**Computed minimum optical phonon frequency and band gap for crystals that contain oxygen**

The following table holds 12 crystals that contain oxygen together with their minimum optical phonon frequency and band gap, all calculated by me with r2SCAN in the unnamed code.

```
crystal            min. optical phonon at Γ (cm⁻¹)  band gap (eV)
LaYGa2O6 (P4/mmm)                          −138.57            3.6
Hf2SnPbO6 (Amm2)                           −117.65            2.7
Sr2ZrHfO6 (I4/m)                            −79.26            4.4
InI3O9 (P6_3)                                45.38            4.1
LaBiO4 (C2/c)                                92.54            1.5
Zr2HfTiO8 (C222)                             96.10            3.4
MgTiO3 (P4mm)                               102.20            3.4
ScVO4 (I4_1/amd)                            104.12            3.0
TaWO4 (Cmmm)                                120.91            0.0
ZrWO4 (Pc)                                  128.44            0.0
TiO2 (P2_1/c)                               132.56            2.7
AlWO4 (C2/m)                                158.00            1.4
```

The minimum optical phonon frequency is highest for AlWO4, with 158.00 cm⁻¹, and lowest for LaYGa2O6, with −138.57 cm⁻¹. Crystals with a higher minimum optical phonon frequency mostly have a smaller band gap. Not every pair follows this. For Zr2HfTiO8 the minimum optical phonon frequency is 96.10 cm⁻¹ and for Hf2SnPbO6 it is −117.65 cm⁻¹, so Zr2HfTiO8 has the higher minimum optical phonon frequency, yet the band gap of Zr2HfTiO8, 3.4 eV, is larger than that of Hf2SnPbO6, 2.7 eV. I should point out how to read the minus sign in the phonon table. A negative frequency there marks an imaginary one, which tells us that this form of the structure is not stable.